Table of mean nearest-neighbour distance and band gap for crystals of space group Fm-3m that contain arsenic

For 6 crystals of space group Fm-3m that contain arsenic I computed the mean nearest-neighbour distance and band gap using PBEsol as implemented in Quantum ESPRESSO 7.5. The values are collected below. The mean atomic mass is determined by the formula and is not a computed result.

```
crystal    mean nearest-neighbour distance (Å)  mean atomic mass (u)  band gap (eV)
Li3As                                    2.632                 23.94          1.173
NaAsF6                                   1.836                 26.49          4.909
Na3As                                    3.071                 35.97          0.190
Rb2KAsF6                                 2.329                 39.89          4.506
Ca6Sb2AsN                                2.656                 57.29          0.546
Cs2AuAsI6                                3.103                129.91          0.000
```

In this set the band gap is smallest for Cs2AuAsI6 (0.000 eV) and largest for NaAsF6 (4.909 eV). There is no exception here: the mean nearest-neighbour distance and the band gap put the crystals in opposite orders.

I expect these PBEsol band gaps to be smaller than measured ones, as is usual for this method.